Below are density and Young's modulus of 9 crystals that contain tungsten, calculated with PET-OMat-S using UPET 0.3.1.

| crystal | density (g/cm³) | Young's modulus (GPa) |
|---|---|---|
| VWN2 (C2/c) | 11.5 | 572.3 |
| VWN2 (Pmm2) | 11.4 | 509.6 |
| Ru8W (I4/mmm) | 13.0 | 383.7 |
| Ti4WCN4 (P3m1) | 7.3 | 379.6 |
| Cr3W2N5 (P-6m2) | 10.6 | 318.9 |
| NbWSi2Ge2 (Cmmm) | 8.8 | 301.7 |
| HfAlWC (P-6m2) | 11.3 | 257.6 |
| AlWN2 (P3m1) | 8.8 | 234.5 |
| HfWO5 (C2/m) | 7.2 | 187.2 |

Crystals with a higher Young's modulus mostly have a higher density too. One exception is Ti4WCN4. Its Young's modulus is higher than that of HfAlWC (379.6 GPa vs 257.6 GPa), but its density is lower (7.3 g/cm³ vs 11.3 g/cm³). Mean Young's modulus: 403.0 GPa for the 5 crystals that contain nitrogen, 282.6 GPa for the others.